# Point defects in crystals that contain tin compared by distance to the site's neighbours and change in volume per atom

Take 17 point defects in crystals that contain tin. Their distance to the site's neighbours and change in volume per atom, as listed below, were obtained from PET-OMat-S calculations in UPET 0.3.1.

| crystal | crystal structure | defect | mean distance to neighbours (Å) | change in volume (%) |
|---|---|---|---|---|
| ZnSnP2 | I-42d | 12.5% Br | 2.8512 | 4.99 |
| SnS2 | I4_1/amd | Ca-doped, cell of 24 atoms | 2.8411 | 4.68 |
| SiGeSn2 | P3m1 | 25% Bi | 2.9813 | 4.01 |
| NiCuAgSn | Pm | 25% In | 2.9287 | 3.97 |
| Si4Ge2SnC3 | P3m1 | 25% Ga | 2.0795 | 3.47 |
| Si6Ge5Sn | P3m1 | 16.7% Ga | 2.4795 | 1.77 |
| Cu2AuSn3 | Cm | 16.7% Pb | 2.8638 | 1.40 |
| Ba2TiSnO6 | Fm-3m | In-doped, cell of 40 atoms | 2.1806 | 0.84 |
| Si3Sn | P-4m2 | 10% Bi | 2.6917 | 0.63 |
| AgAuPd4Sn4 | Pm | 12.5% Sb | 2.9547 | 0.37 |
| MnNi2Sn | Heusler | 25% Sb | 2.5976 | 0.04 |
| AuSn | NiAs type | 6.25% Ti | 2.7810 | −0.77 |
| ZrNi4Sn | F-43m | Ga-doped, cell of 24 atoms | 2.8548 | −1.42 |
| GeSn3C2 | P6_3mc | 5.56% Ga | 2.1409 | −2.21 |
| SnS | Pnma | Re-doped, cell of 32 atoms | 2.3653 | −2.59 |
| HfSnO4 | P-42_1m | Ge-doped, cell of 24 atoms | 1.9654 | −2.89 |
| GeSn3Te4 | Cm | 25% As, +1.2% biaxial strain in the (10-10) plane | 3.1221 | −5.01 |

GeSn3Te4 with 25% As has the largest distance to the site's neighbours here, 3.1221 Å. Ge-doped HfSnO4 has the smallest, 1.9654 Å. Does the change in volume per atom follow the distance to the site's neighbours? In this table, not in any clear way. Compare Ca-doped SnS2 and Ga-doped ZrNi4Sn. Their distance to the site's neighbours is nearly the same, 2.8411 Å and 2.8548 Å. Their change in volume per atom is clearly different, 4.68 % and −1.42 %.